# Lattice parameter a and longitudinal speed of sound calculated for crystals of the Cu3Au type

All values of lattice parameter a and longitudinal speed of sound in this table come from WC calculations performed with SIESTA on 15 crystals of the Cu3Au type.

```
crystal   a (Å)  longitudinal speed of sound (km/s)
BaIn3    4.9407                                 3.0
AgAu3    4.0800                                 3.7
NiAu3    3.9615                                 3.7
Ag3Sn    4.1972                                 3.7
Ag3Au    4.0635                                 3.7
CuAu3    3.9872                                 3.8
ZnAg3    4.0075                                 4.1
Li3Cu    3.8840                                 4.5
Pd3Pt    3.8905                                 4.6
Fe3Au    3.7314                                 4.7
Pd3Ru    3.8527                                 5.5
NbZn3    3.8671                                 5.6
VZn3     3.7507                                 5.7
Ni3Pd    3.5901                                 5.9
Ni3Ru    3.5513                                 6.2
```

Moving to entries with a larger lattice parameter a, one usually finds that the longitudinal speed of sound is lower. An exception is ZnAg3: its lattice parameter a (4.0075 Å) is larger than that of NiAu3 (3.9615 Å), yet its longitudinal speed of sound, 4.1 km/s, is higher than that of NiAu3 (3.7 km/s).